Crystals with the cubic Laves structure and their density and lattice parameter a

Using Quantum ESPRESSO at the WC level, we obtain the density and lattice parameter a for 14 crystals with the cubic Laves structure. The table below summarizes them. Unlike the other columns, the mean atomic mass requires no calculation, since the formula determines it.

```
crystal  mean atomic mass (u)  density (g/cm³)   a (Å)
ZrCo2                   69.70            8.799  6.8090
TaZn2                  103.90           12.042  7.0058
TaV2                    94.28           10.664  7.0629
HfZn2                  103.08           10.871  7.2297
ZrV2                    64.37            6.680  7.2685
ZrZn2                   73.99            7.660  7.2746
TaNb2                  122.25           11.146  7.5893
ZrW2                   152.97           13.932  7.5919
CaPt2                  143.41           12.929  7.6179
ZrNb2                   92.35            7.817  7.7793
CaAl2                   31.35            2.493  7.9432
KAs2                    62.98            4.476  8.2461
KSb2                    94.21            4.987  9.0970
KBi2                   152.35            7.232  9.4339
```

A higher density tends to go with a higher mean atomic mass in this table. Compare TaV2 with KBi2. The density of TaV2 is higher (10.664 g/cm³ against 7.232 g/cm³), while its mean atomic mass is lower (94.28 u against 152.35 u). Although the atoms of KBi2 weigh more than those of TaV2, KBi2 has the lower density. Its atoms occupy more space, 34.983 Å³ against 14.681 Å³, and this outweighs their greater mass. In the series KAs2 4.476 g/cm³, KSb2 4.987 g/cm³, KBi2 7.232 g/cm³, one element descends its group and the density climbs with every substitution. The density spans a range from 2.493 g/cm³ for CaAl2 to 13.932 g/cm³ for ZrW2. The mean density is 5.565 g/cm³ among the 3 crystals that contain potassium and 9.548 g/cm³ among the others.